### Point defects in crystals that contain silicon: calculated change in volume per atom, distance to the site's neighbours and density of states near the Fermi level

For 7 point defects in crystals that contain silicon I computed change in volume per atom, distance to the site's neighbours and density of states near the Fermi level at the rev-vdW-DF2 level in VASP 6.6.1. The table gives the values.

| crystal | crystal structure | defect | change in volume (%) | mean distance to neighbours (Å) | DOS within 0.4 eV of the Fermi level (states/eV per atom) |
|---|---|---|---|---|---|
| Si2Ge5Sn | P3m1 | As-doped, cell of 32 atoms | −0.97 | 2.54 | 0.17 |
| SiPbSe3 | R3m | 14.3% Ga | 0.79 | 2.33 | 0.18 |
| Cr2SiTe6 | P-3m1 | 12.5% Al | 0.33 | 2.76 | 0.55 |
| Si2GeSnC2 | P3m1 | 25% Ga | −0.47 | 2.30 | 0.13 |
| Si4Ge3Sn | P3m1 | 25% Al | 3.31 | 2.48 | 0.25 |
| Si2GeSn | P3m1 | 25% Ga | 1.37 | 2.50 | 0.22 |
| CdSiGe2Te5 | P3m1 | Li-doped, cell of 36 atoms | −1.46 | 2.88 | 0.54 |

The largest distance to the site's neighbours in the table belongs to Li-doped CdSiGe2Te5 (2.88 Å), the smallest to Si2GeSnC2 with 25% Ga (2.30 Å). Sorting by density of states near the Fermi level shows a tendency: the crystals with a higher density of states near the Fermi level mostly have a larger distance to the site's neighbours. An exception is Si4Ge3Sn with 25% Al: its density of states near the Fermi level (0.25 states/eV per atom) is higher than that of As-doped Si2Ge5Sn (0.17 states/eV per atom), yet its distance to the site's neighbours (2.48 Å) is smaller than that of As-doped Si2Ge5Sn (2.54 Å). Among the entries, 4 crystals contain tin. Their mean distance to the site's neighbours comes to 2.46 Å, while the remaining crystals give 2.66 Å.